Worked example: densities of states near the Fermi level of crystals of space group P4/mmm that contain tin

We start from a table of 10 crystals of space group P4/mmm that contain tin. The columns give the densities of states near the Fermi level, which were obtained from PBE calculations run in VASP 6.6.1. A relaxation with PBEsol provided the crystal structures for these calculations. Note the difference in kind here: the mean atomic mass comes from the formula alone, not from the calculations.

```
crystal     mean atomic mass (u)  DOS within 0.2 eV of the Fermi level (states/eV per atom)
NbFeSn2O6                  48.22                                                       0.34
TaFeSn2O6                  57.02                                                       0.34
Ba2RuSnO6                  59.04                                                       0.33
NbSnPb2O6                  72.20                                                       0.37
TaSn2BiO6                  72.33                                                       0.24
RuSnPb2O6                  73.02                                                       0.33
Y2ZnPdSn4                 103.06                                                       0.42
La6ZnSnC2                 104.16                                                       0.95
LuPtSn2                   151.87                                                       0.47
HgSnPb2Te4                155.51                                                       0.28
```

There is no obvious tendency linking density of states near the Fermi level and mean atomic mass among these crystals. Splitting the table helps here. The 6 crystals that contain oxygen average 0.33 states/eV per atom in density of states near the Fermi level, while the rest average 0.53 states/eV per atom. The highest density of states near the Fermi level in the table belongs to La6ZnSnC2 (0.95 states/eV per atom). The lowest belongs to TaSn2BiO6 (0.24 states/eV per atom).